The table below lists the band gap and electron affinity of 10 films that contain oxygen, calculated with HSEsol in VASP. Before these calculations, all structures had been relaxed with PBE.

```
crystal          crystal structure                    film  band gap (eV)  electron affinity (eV)
TiO2(010)                     Pbca                  13.9 Å           3.66                    5.21
SiO2(001)                 P4_12_12                   8.9 Å           5.29                    4.11
Si5Se2O8(001)                    –  9 Å, Se at the surface           3.49                    3.75
ZrGeO4(100)                  I-4m2                   5.8 Å           4.08                    3.52
MgAlGaO4(11-20)                R3m                   4.8 Å           4.30                    3.39
Al2O3(10-11)                  R-3c                   7.9 Å           5.29                    3.37
ZrTiO4(100)                  I-4m2                   3.9 Å           5.18                    3.16
HfTiO4(100)                 Pmn2_1                   5.9 Å           5.73                    3.03
Bi2SeO2(101)                I4/mmm                   7.5 Å           2.46                    2.92
NaLaO2(110)               I4_1/amd                   6.8 Å           3.15                    1.48
```

Sorting the entries by electron affinity gives no recognizable pattern in the band gap. The electron affinity ranges from 1.48 eV for NaLaO2(110) to 5.21 eV for TiO2(010).